The table below gives the minimum direct gaps of 9 crystals of three elements, which I calculated with PBEsol in CP2K 2026.2. The geometries come from a prior relaxation with PBE. The mean atomic mass is not a calculated result but follows directly from the formula.

```
crystal	structure	minimum direct gap (eV)	mean atomic mass (u)
HfPbO3	cubic perovskite	2.4	86.74
Li8PbO6	R-3	2.4	23.91
YAlO3	P6_3/mmc	3.8	32.78
BaSrF4	Pmn2_1	6.6	50.16
Li3SiC2	Imm2	1.3	12.15
RbBiO2	C2/c	2.0	81.61
Lu3TaO7	Cmmm	3.0	74.35
ZrHf3O8	I-42m	4.6	62.89
BiVO4	I4_1/a	2.1	53.99
```

At the top end of minimum direct gap is BaSrF4 with 6.6 eV. At the bottom end is Li3SiC2 with 1.3 eV. Sorting by minimum direct gap does not bring the mean atomic mass into any clear order.